The following table contains 9 sheets that contain bromine. For each, the mean nearest-neighbour distance and electron affinity were computed with r2SCAN+D3(BJ) in VASP.

\begin{tabular}{lrrr}
\hline
crystal & form & mean nearest-neighbour distance (Å) & electron affinity (eV) \\
\hline
AuBr & 3 layers & 2.48 & 3.531 \\
CdGeBr6 & 2 layers & 2.53 & 5.424 \\
SbBr3 & 3 layers & 2.61 & 3.911 \\
ZrPbBr6 & 2 layers & 2.69 & 4.223 \\
InBr3 & single layer & 2.69 & 4.059 \\
MoTe4Br & 2 layers & 2.76 & 3.965 \\
Mg4I5Br3 & 2 layers & 2.78 & 2.417 \\
CdBr2 & 3 layers & 2.79 & 3.956 \\
La2GeBr2 & 2 layers & 3.08 & 4.230 \\
\hline
\end{tabular}

The mean nearest-neighbour distance ranges from 2.48 Å for AuBr to 3.08 Å for La2GeBr2. For the crystals listed, the electron affinity gives no reliable indication of the mean nearest-neighbour distance.